Entries: 7 crystals that contain tungsten. Columns: volume per atom, density and minimum direct gap, as calculated with r2SCAN+SOC in the unnamed code.

```
crystal,structure,volume per atom (Å³),density (g/cm³),minimum direct gap (eV)
SrWS4,I4_1/a,26.44,4.183,1.50
CaWS4,I4_1/a,24.41,3.994,1.20
ZnWN2,P6_3/mmc,9.82,11.717,1.77
WTeO6,P4/mmm,13.45,6.289,1.31
WPb3BrClO5,Cmcm,19.09,7.913,2.79
WO3,ReO3 type,13.66,7.044,1.77
WO3,Pbcn,13.43,7.168,1.84
```

As a rule, though not without exceptions, a crystal with a higher density has a smaller volume per atom. The comparison between WPb3BrClO5 and WTeO6 breaks the pattern. The density is 7.913 g/cm³ for WPb3BrClO5 and 6.289 g/cm³ for WTeO6, but the volume per atom of WPb3BrClO5, 19.09 Å³, is larger than the 13.45 Å³ found for WTeO6.

WPb3BrClO5 is denser than WTeO6 despite its larger volume per atom. The cause is the mean atomic mass, 90.98 u for WPb3BrClO5 and 50.93 u for WTeO6, as density depends only on mass and volume per atom. SrWS4 has the largest volume per atom (26.44 Å³), ZnWN2 the smallest (9.82 Å³).